## Computed Poisson's ratio and elastic constant C13 for a set of crystals that contain tin

Using MACE 0.3.16 with MACE-MPA-0, we calculated the Poisson's ratio and elastic constant C13 of 8 crystals that contain tin. The table summarizes the values.

| crystal | structure | Poisson's ratio | C13 (GPa) |
|---|---|---|---|
| ZnSnCl6 | R-3 | 0.2258 | 15 |
| Li2CdSi2Sn | R3m | 0.2878 | 29 |
| Sn5Te2Se3 | R-3m | 0.2939 | 35 |
| SnSbPS6 | R3 | 0.3130 | 23 |
| Sn6SeS5 | P-3m1 | 0.3359 | 48 |
| Cu3Pd3Sn2 | P-6m2 | 0.3472 | 87 |
| NiCuSn | I4mm | 0.3636 | 94 |
| Sn3N4 | P6_3/m | 0.3697 | 93 |

In most cases, a higher elastic constant C13 goes together with a higher Poisson's ratio. Comparing Li2CdSi2Sn with SnSbPS6 shows an exception. The elastic constant C13 of Li2CdSi2Sn is higher (29 GPa against 23 GPa), while its Poisson's ratio is lower (0.2878 against 0.3130). The Poisson's ratio ranges from 0.2258 for ZnSnCl6 to 0.3697 for Sn3N4.